We calculated the band gap and net spin moment per atom of 9 crystals of space group Amm2 that contain oxygen with HSE06 in the unnamed code. The table collects the results. Prior to these calculations, the structures were relaxed with PBE. The column of mean atomic mass comes from the formula, not from the calculations. Not all of these crystals are necessarily accessible in practice. Some exist only on paper, and the calculations do not settle this.

| crystal | band gap (eV) | mean atomic mass (u) | net moment per atom (μB) |
|---|---|---|---|
| HfCo2WO8 | 2.8 | 50.68 | 0.67 |
| RbK3Ni2O4 | 3.7 | 38.41 | 0.40 |
| Mg2ZnCuO4 | 0.0 | 30.19 | 0.12 |
| Rb3KNiHgO4 | 3.8 | 61.88 | 0.20 |
| VMoO5 | 0.0 | 32.41 | 0.13 |
| ZrCo2WO8 | 2.8 | 43.41 | 0.67 |
| Rb3KNi2O4 | 3.8 | 47.69 | 0.40 |
| NbMoO5 | 0.0 | 38.41 | 0.10 |
| SrNd4PbO8 | 4.0 | 71.41 | 0.86 |

Among these crystals, SrNd4PbO8 has the largest net spin moment per atom, at 0.86 μB, and NbMoO5 the smallest net spin moment per atom, at 0.10 μB. Where the net spin moment per atom is larger, the mean atomic mass is mostly higher as well. Compared with Rb3KNiHgO4, ZrCo2WO8 has the larger net spin moment per atom (0.67 μB against 0.20 μB), yet its mean atomic mass is lower, at 43.41 u against 61.88 u.